### Minimum direct gaps for a set of crystals that contain selenium

The table lists the minimum direct gaps of 11 crystals that contain selenium, calculated with optB86b-vdW in VASP. The calculations used structures that had previously been relaxed with PBE+D3(BJ). Unlike the other columns, the mean atomic mass was not calculated but taken from the formula.

```
crystal           mean atomic mass (u)  minimum direct gap (eV)
BiSbTeSe2 (R3m)                  123.3                     0.34
GaSe (P-6m2)                      74.3                     0.70
W2SeS3 (P3m1)                     90.5                     1.45
ZrHfSe2S2 (C2/m)                  82.0                     0.24
Al4Te2SeS (P3m1)                  59.3                     1.35
GaInSe2 (P3m1)                    85.6                     0.28
WMoSe4 (P-6m2)                    99.3                     1.34
MoSe2 (P6_3/mmc)                  84.6                     1.46
HfSnSeS3 (P3m1)                   78.7                     1.14
Sn4SeS7 (P3m1)                    64.9                     1.27
In8Se7S (P3m1)                    94.0                     0.21
```

Across the table, the minimum direct gap spans from 0.21 eV for In8Se7S up to 1.46 eV for MoSe2. The mean atomic mass does not follow the minimum direct gap in any clear way here. Despite a similar minimum direct gap, 1.35 eV for Al4Te2SeS and 1.34 eV for WMoSe4, the two crystals differ clearly in mean atomic mass: 59.3 u against 99.3 u.